### Computed elastic constant C33 and mean nearest-neighbour distance of crystals that contain carbon

The elastic constant C33 and mean nearest-neighbour distance shown here for 9 crystals that contain carbon were obtained by calculation, with PET-MAD-S 1.6 as the method and UPET as the program.

| crystal | structure | C33 (GPa) | mean nearest-neighbour distance (Å) |
|---|---|---|---|
| ZrNbC2 | P4/mmm | 555.9 | 2.2911 |
| V2PC | P4/mmm | 477.5 | 2.2502 |
| HfTa2Nb2C5 | R-3m | 397.5 | 2.2406 |
| Nb5MoP3C3 | P3m1 | 395.1 | 2.3077 |
| NbSiC | P4/nmm | 362.1 | 1.9361 |
| Ge4Sn7C3 | R3m | 147.4 | 2.3820 |
| Ca2Y2Bi2C | P-6m2 | 89.2 | 2.7934 |
| Ge5Pb4C | R3m | 85.9 | 2.4747 |
| K6SeC | P-6m2 | 24.9 | 3.1378 |

- The elastic constant C33 spans from 24.9 GPa for K6SeC up to 555.9 GPa for ZrNbC2.
- On the whole, crystals with a higher elastic constant C33 have a smaller mean nearest-neighbour distance, though there are exceptions.
- The tendency does not always hold. For ZrNbC2 the elastic constant C33 is 555.9 GPa, for NbSiC it is 362.1 GPa. The mean nearest-neighbour distance of ZrNbC2 is 2.2911 Å, which is larger than the 1.9361 Å of NbSiC.
- Averaged over the 4 crystals that contain niobium, the elastic constant C33 comes to 427.6 GPa. For the remaining crystals the mean is 165.0 GPa.